# The elastic constant C44, elastic constant C12, density and elastic constant C13 of crystals that contain aluminium

For this report I calculated the elastic constant C44, elastic constant C12, density and elastic constant C13 of 8 crystals that contain aluminium with EAM, using LAMMPS, and the results are collected in the table.

| crystal | C44 (GPa) | C12 (GPa) | density (g/cm³) | C13 (GPa) |
|---|---|---|---|---|
| Al7Ag (R-3m) | 25.28 | 66.7 | 3.7 | 63.02 |
| Ti7Al4Cu3 (P4mm) | 42.30 | 51.1 | 4.6 | 75.86 |
| Al3CuAg (P3m1) | 5.38 | 94.1 | 4.9 | 60.58 |
| TiTaAl5Co (P4/mmm) | 41.82 | 136.8 | 5.5 | 98.71 |
| TiAlCu2 (P4/mmm) | 63.57 | 40.4 | 5.8 | 77.34 |
| Ta2Al5Cu (P4/mmm) | 37.94 | 166.6 | 7.2 | 96.07 |
| AlFe2Co3 (P4/mmm) | 103.11 | 141.8 | 7.3 | 130.75 |
| Al4CoNi2Pt (I4/mmm) | 57.71 | 111.7 | 7.4 | 116.52 |

Of all the crystals in the table, Al4CoNi2Pt has the highest density (7.4 g/cm³) and Al7Ag the lowest (3.7 g/cm³). Crystals with a higher density mostly have a higher elastic constant C13 as well, though this is a tendency and not a strict rule. I noticed at least one case that does not fit. With 4.9 g/cm³, the density of Al3CuAg is higher than the 3.7 g/cm³ of Al7Ag, but the elastic constant C13 of Al3CuAg is lower, at 60.58 GPa against 63.02 GPa. Ta2Al5Cu and AlFe2Co3 have nearly the same density (7.2 g/cm³ and 7.3 g/cm³), but their elastic constants C13 are clearly different, at 96.07 GPa and 130.75 GPa.